We ran PBEsol calculations in the unnamed code on 10 crystals of space group P-3m1 that contain nitrogen and collected their volume per atom, Fermi velocity and formation energy in the table below.

```
crystal	volume per atom (Å³)	mean Fermi velocity (×10⁵ m/s)	formation energy (eV/atom)
Hf2CN	11.871	5.5	-1.3090
NbMoN2	10.180	6.2	-0.8941
HfTaN2	11.177	5.0	-1.2613
VMoN2	9.105	5.0	-0.9476
Zr2CN	12.281	4.9	-1.2991
TiMoN2	9.596	3.7	-1.1678
CrMoN2	8.855	4.6	-0.6220
TiTaN2	10.129	3.6	-1.3745
VWN2	9.200	5.1	-0.8589
ZrVN2	10.284	3.1	-1.2346
```

Crystals with a larger volume per atom tend to have a lower formation energy, though this is a tendency and not a strict rule. Take HfTaN2 (volume per atom 11.177 Å³, formation energy −1.2613 eV/atom) and TiTaN2 (volume per atom 10.129 Å³, formation energy −1.3745 eV/atom). The first has the larger volume per atom, but its formation energy is higher, which goes against the trend. We see the same kind of break with NbMoN2 and TiMoN2 too. For volume per atom, NbMoN2 has 10.180 Å³ and TiMoN2 has 9.596 Å³, so the volume per atom of NbMoN2 is larger. For formation energy, however, NbMoN2 has −0.8941 eV/atom and TiMoN2 has −1.1678 eV/atom, which means the formation energy of NbMoN2 is higher. NbMoN2 and TiTaN2 have nearly the same volume per atom, 10.180 Å³ and 10.129 Å³, but clearly different values of the formation energy, −0.8941 eV/atom and −1.3745 eV/atom.